**Crystals of two elements: density and Drude plasma energy**

For 14 crystals of two elements the density and Drude plasma energy were computed with PBEsol, using the unnamed plane-wave code, and the results are listed below.

```
crystal             density (g/cm³)  Drude plasma energy (eV)
ZnAu (Pmma)                   14.23                      9.40
CuSn2 (fluorite)               7.66                      8.85
Ta3Mo (Fm-3m)                 15.66                      8.53
AgAu (Pmma)                   15.06                      8.02
TiN (rock salt)                5.53                      7.91
Nb2Mo (I4/mmm)                 9.35                      7.80
PdPt (R-3m)                   16.98                      7.76
Pd3Pt (Cu3Au type)            14.60                      7.21
Au3Pt (Cu3Au type)            19.82                      6.93
AgPd (R-3m)                   11.50                      6.46
NbPd2 (Immm)                  11.10                      6.05
TaPd2 (Immm)                  14.27                      5.60
TaNi (P4/nmm)                 14.14                      4.89
InPd5 (P-62m)                 11.72                      4.66
```

At the top end of the Drude plasma energy column sits ZnAu with 9.40 eV. At the bottom end sits InPd5 with 4.66 eV. Comparing the density with the Drude plasma energy across the table, no obvious trend shows up.